## Crystals of space group Imm2: net spin moments per atom

Using FLEUR MaX-R8.1 and the PBEsol method, we computed the net spin moments per atom for 10 crystals of space group Imm2, and the table gathers them in one place. The atomic positions and cell shapes come from an earlier relaxation with PBE, a different method from the one used for the values themselves. The mean atomic mass was not computed in the calculations but derived from the formula.

```
crystal     net moment per atom (μB)  mean atomic mass (u)
Eu2MnCrBi4                       0.0                155.85
CoIrRu                           0.3                117.41
CeZnCu                           0.2                 89.68
EuAl2In2                         1.4                 87.11
CrWN2                            0.3                 65.96
FeCoNi                           1.6                 57.82
Al2CoNi                          0.1                 42.90
Ti2NbSnO8                        0.0                 36.28
Fe3CoB4                          0.5                 33.71
MgCr4FeO8                        0.3                 29.72
```

Knowing the mean atomic mass of a crystal here tells us little about its net spin moment per atom.